For 8 films that contain tantalum, the work function and density of states near the Fermi level were calculated with HSE06 using the unnamed plane-wave code, and the results are given below. Relaxed structures from PBEsol served as input for the calculations reported here.

| crystal | film | work function (eV) | DOS within 0.2 eV of the Fermi level (states/eV per atom) |
|---|---|---|---|
| Sc2Hf4Ta9(001) | 9 Å, Sc at the surface | 3.26 | 0.795 |
| Zr2Hf4Ta9(001) | 9 Å, Zr at the surface | 3.26 | 0.761 |
| Hf2Ta3(001) | 9 Å, Hf at the surface | 3.40 | 0.769 |
| ZrTa5Nb(100) | 10 Å, Zr at the surface | 3.61 | 1.047 |
| Hf4Ti2Ta9(001) | 9 Å, Ti at the surface | 3.63 | 0.814 |
| HfTa5Nb(100) | 10 Å, Hf at the surface | 3.70 | 1.129 |
| Ta6Nb(100) | 10 Å, Ta at the surface | 4.17 | 0.973 |
| Ta5NbV(100) | 10 Å, V at the surface | 4.20 | 0.921 |

A tendency is seen for the work function to be larger where the density of states near the Fermi level is higher. An exception to this tendency is ZrTa5Nb(100): its density of states near the Fermi level is higher than that of Ta5NbV(100) (1.047 states/eV per atom against 0.921 states/eV per atom), yet its work function is smaller (3.61 eV against 4.20 eV). The density of states near the Fermi level ranges from 0.761 states/eV per atom for Zr2Hf4Ta9(001) to 1.129 states/eV per atom for HfTa5Nb(100). A mean density of states near the Fermi level of 1.018 states/eV per atom is obtained for the 4 crystals that contain niobium, compared with 0.785 states/eV per atom for the others.